Below are effective hole mass, density, formation energy and minimum direct gap for 11 crystals that contain gallium. Every value is a calculated result. The calculations used r2SCAN and were run in VASP.

```
crystal       structure  hole mass (mₑ)  density (g/cm³)  formation energy (eV/atom)  minimum direct gap (eV)
Ga4Cu2AsPSe4       C222           0.179              5.3                       −0.54                      0.4
Ga3In2As5            Cm           0.074              5.4                       −0.41                      0.4
GaAlAs2          Pmc2_1           0.236              4.5                       −0.53                      1.5
GaP            wurtzite           0.283              4.1                       −0.51                      1.7
Al2GaInP4            Pm           0.400              3.5                       −0.58                      1.8
Na2AlGaTe4           Pc           0.477              4.0                       −0.78                      2.2
ScGa5N6           P-4m2           0.684              5.5                       −0.84                      2.3
K2GaInS4            I-4           0.820              3.0                       −1.16                      2.7
NaMgGaO3           C2/c           2.311              4.0                       −2.13                      3.0
ScAlGa2O6         P-6m2           0.795              4.8                       −2.65                      3.2
YGaO3          P6_3/mmc           1.196              5.5                       −3.02                      3.5
```

Of all crystals in the table, NaMgGaO3 has the largest effective hole mass, with 2.311 mₑ. Ga3In2As5 has the smallest, with 0.074 mₑ. As a rule, the effective hole mass is larger in crystals whose minimum direct gap is larger. The tendency does not hold for every pair. For ScAlGa2O6, the minimum direct gap is larger than for K2GaInS4 (3.2 eV and 2.7 eV), but the effective hole mass is smaller (0.795 mₑ and 0.820 mₑ). The 3 crystals that contain oxygen have a mean effective hole mass of 1.434 mₑ. The other crystals have a mean effective hole mass of 0.394 mₑ. Whether each crystal can be made is not determined by calculations of this kind. Some are known only on paper.